In the table below, 8 crystals of the NiAs type are listed together with their lattice parameter c and density, which were calculated with rVV10 using the unnamed plane-wave code.

```
crystal  c (Å)  density (g/cm³)
TiCu     4.778             5.59
AlCu     5.103             4.79
CuSn     5.114             7.62
CuBi     5.216            10.06
GeS      6.783             4.05
GeSe     7.020             5.21
SnS      7.326             4.81
GeTe     7.390             5.76
```

The highest density in the table is found for CuBi (10.06 g/cm³), the lowest for GeS (4.05 g/cm³). In this set of crystals, the lattice parameter c shows no clear dependence on the density. The density is nearly the same for AlCu and SnS, at 4.79 g/cm³ and 4.81 g/cm³. Their lattice parameter c, however, is 5.103 Å and 7.326 Å.